### Shear modulus, longitudinal speed of sound, Poisson's ratio and formation energy in a set of crystals that contain oxygen

The table below lists shear modulus, longitudinal speed of sound, Poisson's ratio and formation energy for 20 crystals that contain oxygen, calculated with MACE-MPA-0 in MACE.

```
crystal        structure  shear modulus (GPa)  longitudinal speed of sound (km/s)  Poisson's ratio  formation energy (eV/atom)
Li16Nb2P8O           R-3                 29.6                                 6.5             0.25                      -0.830
PbBiO2          P6_3/mmc                 27.1                                 3.4             0.33                      -0.960
Ba2SrPbO          P4/mmm                 23.8                                 3.4             0.24                      -1.429
Ca2CuAsO4         P4/mmm                 43.7                                 5.9             0.31                      -1.862
BaSr2Ru3O9        P4/mmm                 58.7                                 6.1             0.34                      -1.881
MgCdO2             P-4m2                 30.3                                 5.3             0.36                      -1.930
Cs4Na3LiSi2O8         P1                 10.3                                 3.3             0.34                      -2.150
Al3Ga4InO12        P-3m1                 75.4                                 7.4             0.32                      -2.266
BaNaNbSnO6         F-43m                 85.9                                 6.8             0.25                      -2.446
HfTi2Pb3O9         P-3m1                 76.6                                 5.2             0.25                      -2.528
Y2BiSbO7            Imma                 74.8                                 6.0             0.28                      -2.536
ZrSi2GeO8             Pm                136.3                                 9.1             0.25                      -2.597
BaCaTa2O6         P4/mmm                 60.0                                 5.7             0.35                      -2.957
Hf2Ti4SiGeO16       I222                 58.1                                 6.9             0.35                      -3.072
NaNdZr2O6          Fm-3m                 79.6                                 7.3             0.30                      -3.082
KHf2TiO6            C2/m                 34.2                                 4.8             0.33                      -3.123
Y3InO6                Pc                 56.9                                 6.2             0.32                      -3.147
LaYNb2O8              C2                 47.6                                 5.8             0.33                      -3.268
CeZr3O8            Pm-3m                 83.8                                 7.3             0.33                      -3.479
HfO2              P2_1/c                 92.2                                 5.8             0.30                      -3.734
```

The highest longitudinal speed of sound in the table belongs to ZrSi2GeO8 (9.1 km/s), the lowest to Cs4Na3LiSi2O8 (3.3 km/s). Broadly, a higher shear modulus comes with a higher longitudinal speed of sound in this table, although the pattern is not strict. The tendency does not hold for HfTi2Pb3O9 and Li16Nb2P8O. Although HfTi2Pb3O9 has the higher shear modulus, 76.6 GPa compared with 29.6 GPa, its longitudinal speed of sound of 5.2 km/s is lower than the 6.5 km/s of Li16Nb2P8O. The mean longitudinal speed of sound is 7.9 km/s for the 3 crystals that contain zirconium and 5.6 km/s for the rest.